## Calculated band gaps for crystals of space group P4/mmm that contain oxygen

Calculations with LAK in VASP gave the band gaps of the 11 crystals of space group P4/mmm that contain oxygen listed here. All structures used here had been relaxed beforehand with PBEsol. The mean atomic mass was not a result of the calculations. It followed directly from the formula.

\begin{tabular}{lrr}
\hline
crystal & mean atomic mass (u) & band gap (eV) \\
\hline
SrCaHf2O6 & 58.07 & 4.6 \\
BaZr2PbO6 & 62.30 & 3.9 \\
CaZr2PbO6 & 52.57 & 3.5 \\
ZrSnPb2O6 & 72.03 & 3.0 \\
Sr2SO & 55.82 & 2.7 \\
HfTi2Pb3O9 & 69.32 & 2.2 \\
W3MoO12 & 52.47 & 0.7 \\
ZnCdO2 & 52.45 & 0.2 \\
La2Ti2SeO5 & 53.25 & 0.0 \\
La3Al2RuO9 & 47.72 & 0.0 \\
TiNbO4 & 34.13 & 0.0 \\
\hline
\end{tabular}

Of the entries, 3 contain zirconium. Their mean band gap was 3.5 eV, compared with 1.3 eV for the others. A larger band gap generally went together with a higher mean atomic mass. Against this tendency, the mean atomic mass of SrCaHf2O6 (58.07 u) was lower than that of ZrSnPb2O6 (72.03 u), even though its band gap was larger (4.6 eV against 3.0 eV).